This entry records calculated Young's modulus, elastic constant C12 and density of states near the Fermi level for 9 crystals of space group P4_2/mmc. All values were obtained with PBEsol as implemented in the unnamed code.

```
crystal	Young's modulus (GPa)	C12 (GPa)	DOS within 0.2 eV of the Fermi level (states/eV per atom)
ReW3	366	192.6	0.7
TaW3	300	158.6	0.6
TaPtMo2	263	161.5	1.1
PtSe	65	56.2	0.1
NiSe	36	28.3	0.6
PdSe	34	51.6	0.4
LiPbN	31	31.3	0.2
AgPbAs	25	32.6	0.3
AgSnAs	23	34.3	0.3
```

Of the crystals in the table, ReW3 has the highest Young's modulus (366 GPa) and AgSnAs the lowest (23 GPa). A higher Young's modulus generally goes together with a higher elastic constant C12 in this table.

The tendency does not hold for NiSe and AgSnAs. Although the Young's modulus of NiSe is higher (36 GPa, compared with 23 GPa), its elastic constant C12 of 28.3 GPa is lower than the 34.3 GPa of AgSnAs. The Young's modulus is not monotonic in the series NiSe 36 GPa, PdSe 34 GPa, PtSe 65 GPa, in which one element descends through its group.